We compute the electron affinity, ionisation energy and minimum direct gap of 6 films that contain nitrogen with HSE06+D3(BJ), using the unnamed plane-wave code, and collect the results in the table below. The geometries stem from an earlier relaxation at the PBEsol level.

```
crystal,crystal structure,film,electron affinity (eV),ionisation energy (eV),minimum direct gap (eV)
Y2ScGaN4(11-20),R3m,8.2 Å,1.9,3.5,1.7
YSc3InN5(110),I4mm,4.6 Å,1.9,3.8,1.9
Sc4InN5(100),C2/m,18.4 Å,3.2,3.6,1.1
SiGeSnN4(010),P2_1/m,7.8 Å,5.1,6.3,1.2
AlN(001),rock salt,10.1 Å,1.1,5.4,4.3
Sc5AlN6(100),C2/m,6.6 Å,2.2,3.7,1.5
```

The table spans minimum direct gap values between 1.1 eV, for Sc4InN5(100), and 4.3 eV, for AlN(001). The minimum direct gap and the electron affinity run in opposite directions: where the minimum direct gap is larger, the electron affinity is usually smaller. One exception is SiGeSnN4(010): its minimum direct gap is larger than that of Sc4InN5(100) (1.2 eV against 1.1 eV), yet its electron affinity is larger (5.1 eV against 3.2 eV).